# Calculated defect formation energy, maximum shift of a host atom and outward shift of the neighbours for point defects in crystals that contain gallium

I used MACE with MACE-MPA-0 to calculate the defect formation energy, maximum shift of a host atom and outward shift of the neighbours of the 19 point defects in crystals that contain gallium in this table.

| crystal | crystal structure | defect | defect formation energy (eV) | max. shift of a host atom (Å) | mean outward shift of neighbours (Å) |
|---|---|---|---|---|---|
| AlGaIn2SbAs3 | Pm | In-on-Sb antisite, cell of 32 atoms | 1.1 | 0.242 | -0.03 |
| Al7GaN8 | Cm | N vacancy (site 2 of 8), cell of 31 atoms | 4.0 | 0.188 | -0.08 |
| GaAlAs2 | R3m | As-on-Ga antisite (site 2 of 2), cell of 32 atoms | 1.6 | 0.059 | 0.06 |
| Ga4SbAsP2 | I-4 | Sb vacancy, cell of 31 atoms | 2.5 | 0.768 | -0.31 |
| AlGaIn2As4 | P3m1 | In vacancy (site 2 of 2), cell of 31 atoms | 2.1 | 0.410 | -0.38 |
| Ga3Sb2As | Imm2 | Sb-on-As antisite, cell of 30 atoms | 0.3 | 0.138 | 0.13 |
| GaAlN2 | Pmc2_1 | N vacancy (site 2 of 2), cell of 31 atoms | 4.3 | 0.187 | -0.07 |
| GaAlP2 | P-4m2 | Al-on-Ga antisite, cell of 32 atoms | -0.4 | 0.008 | 0.00 |
| Al5GaAs4P2 | Cm | As-on-P antisite, cell of 36 atoms | 0.3 | 0.075 | 0.07 |
| GaInAs2 | Pm | Ga vacancy (site 4 of 4), cell of 31 atoms | 2.3 | 0.409 | -0.25 |
| GaBP2 | P3m1 | P-on-Ga antisite (site 1 of 2), cell of 32 atoms | 0.4 | 0.110 | -0.04 |
| Ga2AsP | P-4m2 | As-on-Ga antisite, cell of 32 atoms | 1.7 | 0.101 | 0.07 |
| Al4GaN5 | R3m | Al-on-Ga antisite, cell of 40 atoms | -1.9 | 0.057 | -0.05 |
| Zn2Al3GaO8 | R-3m | O vacancy (next to 3 Al and 1 Zn), cell of 27 atoms | 6.4 | 0.466 | -0.07 |
| AlGa2As3 | Imm2 | Ga-on-Al antisite, cell of 30 atoms | 0.3 | 0.014 | 0.01 |
| Al5Ga3As8 | Cm | Al vacancy (site 2 of 4), cell of 31 atoms | 3.1 | 0.251 | -0.23 |
| AlGa3GeO8 | Cm | O vacancy (site 5 of 8), cell of 25 atoms | 6.1 | 0.266 | -0.27 |
| AlGaIn2O6 | P-6m2 | O vacancy (next to 1 Ga and 3 In), cell of 29 atoms | 4.8 | 0.256 | 0.02 |
| Al2Ga3InSb6 | P3m1 | Ga vacancy (site 2 of 3), cell of 35 atoms | 1.6 | 0.354 | -0.28 |

Of all entries, the Sb-on-As antisite in Ga3Sb2As comes out with the largest outward shift of the neighbours (0.13 Å). The smallest outward shift of the neighbours is that of the In vacancy in AlGaIn2As4, at -0.38 Å. As a rule in this table, a larger outward shift of the neighbours goes together with a smaller maximum shift of a host atom. An exception is the Sb-on-As antisite in Ga3Sb2As: its outward shift of the neighbours is larger than that of the Al-on-Ga antisite in GaAlP2 (0.13 Å against 0.00 Å), yet its maximum shift of a host atom is larger (0.138 Å against 0.008 Å). For these energies the defects are neutral, and atoms are added or removed by exchange with the pure elements.